### Results for single layers that contain selenium: electron affinity and ionisation energy

For 14 single layers that contain selenium, the electron affinity and ionisation energy were calculated with HSE06, using VASP, and are summarised in the table. Relaxation of the structures had been carried out beforehand with PBE.

```
crystal        electron affinity (eV)  ionisation energy (eV)
TiTeSe                           5.06                    6.03
Bi2Te2Se                         4.54                    5.89
Ge6Sn2Se5S3                      3.51                    5.04
SnSe2                            5.18                    6.60
ScBiSb2Te4Se2                    4.25                    5.59
HfSeS                            4.93                    6.35
TiSn2Se6                         5.54                    6.23
WSeS                             3.62                    5.74
WTeSe                            3.51                    5.18
TiSeS                            5.46                    6.60
InBi3Te3Se3                      4.72                    6.07
BiSbSe3                          4.90                    6.03
Sn2SeS                           3.11                    4.74
GaSbTe2Se                        4.17                    5.45
```

If the table is divided, the 3 crystals that contain titanium give a mean ionisation energy of 6.29 eV, and the others give 5.70 eV. Crystals with a larger electron affinity tend to have a higher ionisation energy as well, though not without exceptions. One departure from this is found for TiSn2Se6 compared with SnSe2. The electron affinity is larger for TiSn2Se6 (5.54 eV against 5.18 eV), but the ionisation energy is lower (6.23 eV against 6.60 eV).